The table lists the density of states near the Fermi level and work function of 12 films with (100) faces, which we calculate with PBEsol in GPAW.

\begin{tabular}{lrrrr}
\hline
crystal & crystal structure & film & DOS within 0.2 eV of the Fermi level (states/eV per atom) & work function (eV) \\
\hline
HfTi2(100) & – & 7 Å, Ti at the surface & 1.79 & 4.58 \\
NiCu(100) & C2/m & 12.1 Å & 1.12 & 5.16 \\
TiMoC(100) & I-4m2 & 6.3 Å & 0.78 & 4.05 \\
TiGeSb(100) & – & 7 Å, Sb at the surface & 0.75 & 4.24 \\
TiCoNiSi2(100) & I-4m2 & 3.6 Å & 0.80 & 4.39 \\
LuC2(100) & I4/mmm & 8.8 Å & 0.30 & 3.48 \\
InNi2Sb(100) & Pmn2\_1 & 5.8 Å & 0.65 & 4.61 \\
Ca5Si2C3O5(100) & – & 9 Å, Si at the surface & 0.54 & 4.12 \\
LiZr(100) & P4/nmm & 7.5 Å & 0.96 & 3.11 \\
TiMnSi2(100) & Pmn2\_1 & 5.6 Å & 0.76 & 4.49 \\
Ti2Mo2CN(100) & I-4m2 & 6.3 Å & 0.81 & 4.05 \\
Hf2Ge3Sn(100) & – & 8 Å, Sn at the surface & 0.62 & 4.47 \\
\hline
\end{tabular}

The work function ranges from 3.11 eV for LiZr(100) to 5.16 eV for NiCu(100). Across the table, the work function does not follow the density of states near the Fermi level in any clear way. The 3 crystals that contain nickel have a mean work function of 4.72 eV, and the others one of 4.07 eV.